Below are the electron affinity, mean nearest-neighbour distance, surface energy and ionisation energy of 16 films that contain nitrogen. We calculated them with PBEsol, using Quantum ESPRESSO.

```
crystal	crystal structure	film	electron affinity (eV)	mean nearest-neighbour distance (Å)	surface energy (J/m²)	ionisation energy (eV)
Ba3GaN3(0001)	P6_3/m	5.7 Å	1.947	2.2161	0.4	2.74
Y2AlGaN4(010)	Cm	7.0 Å	2.102	1.9499	0.9	3.69
AlN(10-10)	wurtzite	16.2 Å	2.943	1.8583	2.3	5.72
Y2Sc2InN5(010)	Immm	9.3 Å	3.034	2.2388	1.1	3.73
Sc3AlInN5(110)	I4mm	8.9 Å	3.037	2.1118	1.1	3.90
GaBN2(11-20)	R3m	7.2 Å	3.356	1.6052	1.0	5.16
YSc4N5(110)	I4/m	20.4 Å	3.793	2.1642	2.0	3.91
YScIn2N4(010)	Cm	8.3 Å	3.847	2.1723	2.1	3.93
WMoN2(11-20)	P3m1	5.8 Å	4.152	1.9523	1.6	4.18
SiGeN2O(010)	Cc	11.3 Å	4.174	1.6892	1.9	6.64
GaIn2N3(11-20)	P3m1	3.4 Å	4.208	1.9373	1.2	5.55
GaIn3N4(010)	Cm	3.4 Å	4.225	1.9436	1.2	5.42
AlIn3N4(11-20)	P3m1	3.4 Å	4.267	1.9483	1.2	5.59
BN(110)	zinc blende	12.7 Å	4.284	1.5308	3.2	6.72
Ge3N4(0001)	P6_3/m	6.2 Å	5.041	1.7833	2.1	6.27
ZnGeN2(11-20)	R3m	4.8 Å	5.120	1.8248	1.5	5.69
```

ZnGeN2(11-20) has the largest electron affinity in the table, at 5.120 eV. Ba3GaN3(0001) has the smallest electron affinity, at 1.947 eV. Crystals with a higher ionisation energy tend to have a larger electron affinity as well. The rule is not strict. Compare AlN(10-10) and WMoN2(11-20). AlN(10-10) has the higher ionisation energy, 5.72 eV against 4.18 eV. But its electron affinity, 2.943 eV, is smaller than the 4.152 eV of WMoN2(11-20).